Here are the ionisation energy, minimum direct gap and electron affinity for 9 films with (11-20) faces. All values were calculated with PBE0@PBE, using GPAW. The crystal structures were relaxed beforehand with a different method, PBE.

| crystal | crystal structure | film | ionisation energy (eV) | minimum direct gap (eV) | electron affinity (eV) |
|---|---|---|---|---|---|
| BaMg2P2(11-20) | P-3m1 | 8.8 Å | 4.864 | 2.85 | 2.01 |
| SrCaTeS(11-20) | R3m | 8.8 Å | 5.299 | 3.49 | 1.80 |
| LaYO3(11-20) | P3m1 | 7.6 Å | 5.766 | 5.25 | 0.78 |
| Al2SbAs(11-20) | R3m | 4.2 Å | 6.115 | 3.13 | 3.10 |
| CdTe(11-20) | wurtzite | 11.7 Å | 6.196 | 2.72 | 3.48 |
| LaLuO3(11-20) | P3m1 | 3.8 Å | 6.208 | 5.35 | 1.03 |
| BeCdTeSe(11-20) | P3m1 | 10.4 Å | 6.390 | 3.09 | 3.30 |
| GaAlP2(11-20) | P3m1 | 9.7 Å | 6.430 | 3.35 | 3.43 |
| AlP(11-20) | wurtzite | 11.7 Å | 6.585 | 3.25 | 3.34 |

- Looking down the columns, the crystals with the larger minimum direct gap usually have the smaller electron affinity.
- This does not hold for GaAlP2(11-20) and BaMg2P2(11-20). Although GaAlP2(11-20) has a larger minimum direct gap, 3.35 eV against 2.85 eV, its electron affinity of 3.43 eV is larger than the 2.01 eV of BaMg2P2(11-20).
- The smallest minimum direct gap belongs to CdTe(11-20), at 2.72 eV. The largest belongs to LaLuO3(11-20), at 5.35 eV.